With PBEsol in VASP, the products of resistivity and mean free path were calculated for 15 crystals that contain vanadium. The table collects the results. Mean atomic masses are derived from the formulas and do not come from the calculations.

| crystal | structure | mean atomic mass (u) | resistivity × mean free path (×10⁻¹⁶ Ω m²) |
|---|---|---|---|
| VW3 | Fm-3m | 150.62 | 8.607 |
| ZrTaV2Ge2 | P4mm | 86.55 | 16.044 |
| VWN | R3m | 82.93 | 9.060 |
| VW2CN2 | Amm2 | 76.44 | 11.969 |
| VRu | CsCl type | 76.01 | 5.049 |
| NbV | P4/mmm | 71.92 | 4.798 |
| TaVMoP3 | P-6 | 70.13 | 15.192 |
| V2Pd | P4/nmm | 69.43 | 9.116 |
| TaVC2 | P-3m1 | 63.98 | 10.008 |
| TaNbVN3 | P-6 | 61.14 | 26.069 |
| ZrTaVN3 | P-6 | 60.86 | 19.192 |
| VMn | CsCl type | 52.94 | 12.703 |
| VMoN2 | Pmm2 | 43.73 | 8.642 |
| VP2 | P6/mmm | 37.63 | 4.576 |
| VB | Cmcm | 30.88 | 12.580 |

Of all entries, TaNbVN3 has the largest product of resistivity and mean free path (26.069 ×10⁻¹⁶ Ω m²) and VP2 the smallest (4.576 ×10⁻¹⁶ Ω m²). As far as this table goes, mean atomic mass does not follow product of resistivity and mean free path in any clear way. A close match in product of resistivity and mean free path does not mean a close match in mean atomic mass. VW3 has 8.607 ×10⁻¹⁶ Ω m² and VMoN2 8.642 ×10⁻¹⁶ Ω m², yet the mean atomic mass is 150.62 u for the one and 43.73 u for the other.